The following 14 films that contain aluminium were calculated with r2SCAN in VASP 6.6.1. The table gives their minimum direct gap and ionisation energy.

\begin{tabular}{lrrrr}
\hline
crystal & crystal structure & film & minimum direct gap (eV) & ionisation energy (eV) \\
\hline
Al2Ga3SbAs3N3(10-10) & P31m & 15.4 Å & 0.533 & 4.522 \\
AlGa2Sb3(11-20) & P3m1 & 6.6 Å & 0.660 & 4.917 \\
Al3AsPN(010) & Imm2 & 5.5 Å & 0.686 & 4.814 \\
Al4SbAs2P(11-20) & P3m1 & 6.1 Å & 1.004 & 5.410 \\
Al2Ga3InSb6(010) & Cm & 13.1 Å & 1.009 & 4.828 \\
Al4SbAs3(010) & Cm & 10.3 Å & 1.266 & 5.432 \\
Al3GaBiAs3(11-20) & R3m & 8.3 Å & 1.393 & 5.049 \\
Al3Ga2Sb5(11-20) & R3m & 4.3 Å & 1.709 & 5.233 \\
AlGaSbAs(11-20) & P3m1 & 8.4 Å & 1.711 & 5.248 \\
Al2Ga2GeO8(001) & C2/m & 22.9 Å & 2.166 & 7.002 \\
AlIn2P2N(11-20) & P3m1 & 3.8 Å & 2.207 & 5.770 \\
AlIn2AsP2(010) & Cm & 4.1 Å & 2.278 & 5.727 \\
AlGa2In2P5(11-20) & R3m & 4.0 Å & 2.388 & 5.855 \\
ScAl3N4(11-20) & P3m1 & 8.0 Å & 2.946 & 5.083 \\
\hline
\end{tabular}

Ranked by minimum direct gap, the crystals largely follow the same ranking in ionisation energy, but the match is not exact. ScAl3N4(11-20) is an exception to this: its minimum direct gap is larger than that of Al4SbAs3(010) (2.946 eV against 1.266 eV), yet its ionisation energy is lower (5.083 eV against 5.432 eV).

A further case concerns Al3GaBiAs3(11-20) and Al4SbAs2P(11-20). Here Al3GaBiAs3(11-20) has the larger minimum direct gap, 1.393 eV against 1.004 eV for Al4SbAs2P(11-20), and its ionisation energy (5.049 eV) is still lower than that of Al4SbAs2P(11-20) (5.410 eV). Al2Ga2GeO8(001) shows the highest ionisation energy in the table (7.002 eV). The lowest ionisation energy belongs to Al2Ga3SbAs3N3(10-10) (4.522 eV).